# Lattice parameter a, density of states near the Fermi level and Fermi velocity across crystals with the Heusler structure

This table holds lattice parameter a, density of states near the Fermi level and Fermi velocity for 9 crystals with the Heusler structure. The values come from vdW-DF-cx calculations in SIESTA.

| crystal | a (Å) | DOS within 0.2 eV of the Fermi level (states/eV per atom) | mean Fermi velocity (×10⁵ m/s) |
|---|---|---|---|
| LiIn2Pt | 6.59 | 0.24 | 11.3 |
| Li2CuSb | 6.30 | 0.32 | 6.4 |
| LuTlCu2 | 6.51 | 0.31 | 8.0 |
| Li2CuAs | 6.01 | 0.30 | 5.6 |
| LiIn2Rh | 6.49 | 0.38 | 8.9 |
| Li2CuBi | 6.44 | 0.33 | 7.3 |
| LuNi2Sn | 6.34 | 0.65 | 3.9 |
| LuInCu2 | 6.47 | 0.33 | 7.2 |
| Li2CuP | 5.84 | 0.28 | 5.2 |

The largest lattice parameter a belongs to LiIn2Pt, the smallest to Li2CuP. Where the Fermi velocity is higher, the lattice parameter a is mostly larger as well. Compare Li2CuAs and LuNi2Sn: the Fermi velocity is 5.6 ×10⁵ m/s against 3.9 ×10⁵ m/s, the lattice parameter a 6.01 Å against 6.34 Å, so Li2CuAs combines a higher Fermi velocity with a lattice parameter a that is smaller. Moving one element down its group gives Li2CuP 5.84 Å, Li2CuAs 6.01 Å, Li2CuSb 6.30 Å, Li2CuBi 6.44 Å. The lattice parameter a rises throughout. Mean lattice parameter a: 6.52 Å for the 3 crystals that contain indium, 6.24 Å for the rest.